# Crystals of space group F-43m that contain oxygen: lattice parameter a, Debye temperature and effective electron mass

The table below lists the lattice parameter a, Debye temperature and effective electron mass of 12 crystals of space group F-43m that contain oxygen, as calculated with r2SCAN in the unnamed plane-wave code.

```
crystal      a (Å)  elastic Debye temperature (K)  electron mass (mₑ)
Mg4SiGeO8   8.1575                            840                 0.4
Mg4SiSnO8   8.3451                            687                 0.4
Mg4HfSiO8   8.3708                            598                 0.4
BaSrZrTiO6  8.1221                            596                 0.7
SiGeO4      7.6561                            535                 0.5
BaTaAlPbO6  7.9105                            493                 0.5
TiSiO4      7.8895                            471                 3.8
MgZnIn4O8   8.9351                            457                 0.2
MgIn4CdO8   9.0810                            411                 0.2
ZrSiO4      8.2416                            366                 0.7
SnSiO4      8.1075                            360                 0.5
CsLiCrO4    8.1152                            268                 3.7
```

In general, the effective electron mass decreases as the lattice parameter a increases, although the correspondence is not strict. One departure concerns CsLiCrO4 and SiGeO4. With a lattice parameter a of 8.1152 Å, CsLiCrO4 exceeds SiGeO4 (7.6561 Å), while its effective electron mass, at 3.7 mₑ, is larger than that of SiGeO4, at 0.5 mₑ.

SnSiO4 and CsLiCrO4 have nearly the same lattice parameter a, 8.1075 Å and 8.1152 Å, yet clearly different values of effective electron mass, 0.5 mₑ and 3.7 mₑ. MgIn4CdO8 stands at the upper end of the range, with a lattice parameter a of 9.0810 Å, and SiGeO4 at the lower end, with 7.6561 Å. Separating out the 5 crystals that contain magnesium gives a mean lattice parameter a of 8.5779 Å for this group and 8.0061 Å for the others.